This screening covered 8 point defects in crystals that contain cobalt. Their distance to the site's neighbours and change in volume per atom were computed with PET-OMat-S in UPET 0.3.1 and are collected in the table.

| crystal | crystal structure | defect | mean distance to neighbours (Å) | change in volume (%) |
|---|---|---|---|---|
| Co | fcc | 3.7% Hf | 2.5948 | 3.1 |
| TaAlCo2 | P4/mmm | 25% Cu | 2.7130 | 2.0 |
| NbCo2 | cubic Laves | W-doped, cell of 24 atoms | 2.7900 | -0.6 |
| Co2Rh | P3m1 | 8.33% Ni | 2.6113 | -1.1 |
| Al2CoNi4Si3 | Amm2 | 12.5% Ag | 2.7074 | 5.1 |
| Co3PtSi4 | R3 | 25% Ni | 2.6150 | 0.0 |
| Al3CoNi2 | P-3m1 | 8.33% Au | 2.6160 | 2.1 |
| Fe4CoNiPt2 | Cm | 25% Ag | 2.6859 | 0.8 |

The distance to the site's neighbours and the change in volume per atom appear to vary independently here. At the two ends of the distance to the site's neighbours range stand W-doped NbCo2, at the top with 2.7900 Å, and Co with 3.7% Hf, at the bottom with 2.5948 Å.